Here 10 crystals that contain oxygen are listed with maximum atomic spin moments. These values were calculated in VASP with r2SCAN. Before these calculations, all structures were relaxed with PBE+U. The mean atomic mass is not a calculated result. It follows from the formula.

| crystal | max. spin moment of an atom (μB) | mean atomic mass (u) |
|---|---|---|
| Ba3CrRh2O9 (P6_3/mmc) | 2.4 | 54.3 |
| BaSrV2O7 (Immm) | 0.0 | 39.9 |
| Li2Ni2BiO6 (C222_1) | 1.6 | 39.7 |
| VCu2OF4 (Cmcm) | 1.9 | 33.8 |
| K3FeNiO4 (Cmcm) | 2.7 | 32.9 |
| ScV3ZnO8 (Cc) | 1.7 | 30.1 |
| Na5MnSbO6 (P-31c) | 4.5 | 29.8 |
| MnCdC2O6 (R-3) | 4.6 | 28.7 |
| Li4Fe3SbO8 (C2/m) | 3.9 | 27.8 |
| Mg2MnP2O8 (P2_1/c) | 4.6 | 22.6 |

A larger maximum atomic spin moment mostly goes with a lower mean atomic mass. This is a tendency, not a strict rule. Compare Ba3CrRh2O9 with Li2Ni2BiO6. The maximum atomic spin moment of Ba3CrRh2O9 is larger: 2.4 μB against 1.6 μB. The mean atomic mass of Ba3CrRh2O9 is higher: 54.3 u against 39.7 u. These results say nothing about whether each crystal can be synthesized. Some of the crystals exist only on paper.